### Computed values of mean nearest-neighbour distance, density and minimum direct gap for crystals that contain magnesium

For 10 crystals that contain magnesium, the mean nearest-neighbour distance, density and minimum direct gap were calculated with BLYP+D3, using SIESTA, and are given below. The mean atomic mass in the table was not a result of the calculations but followed from the formula.

```
crystal     structure  mean nearest-neighbour distance (Å)  density (g/cm³)  minimum direct gap (eV)  mean atomic mass (u)
MgS            P6_3mc                                2.463            2.034                      3.7                 28.18
MgS         rock salt                                2.635            2.559                      3.7                 28.18
MgGeN2         Pna2_1                                1.952            4.186                      2.5                 31.24
MgGeP2         Pna2_1                                2.404            2.917                      1.6                 39.72
MgCdCl4          C2/m                                2.576            3.250                      3.9                 46.42
NaLaMg4As4       P2/m                                2.717            3.915                      1.0                 55.88
MgCd5S6          P3m1                                2.530            4.264                      1.5                 64.89
NaLaMg4Sb4       P2/m                                2.910            4.295                      0.6                 74.62
Mg2PbTe2Se       Imm2                                2.758            4.615                      1.9                 98.33
NaLaMg4Bi4       P2/m                                2.975            5.961                      0.6                109.50
```

In most cases, a larger mean nearest-neighbour distance went with a higher mean atomic mass. One counterexample was MgS (rock salt), whose mean nearest-neighbour distance of 2.635 Å was larger than that of MgGeP2, at 2.404 Å. Its mean atomic mass, 28.18 u, was nevertheless lower than the 39.72 u found for MgGeP2. For NaLaMg4As4 2.717 Å, NaLaMg4Sb4 2.910 Å, NaLaMg4Bi4 2.975 Å, where only one element moved down its group, the mean nearest-neighbour distance increased step by step. The mean nearest-neighbour distance ranged from 1.952 Å for MgGeN2 to 2.975 Å for NaLaMg4Bi4.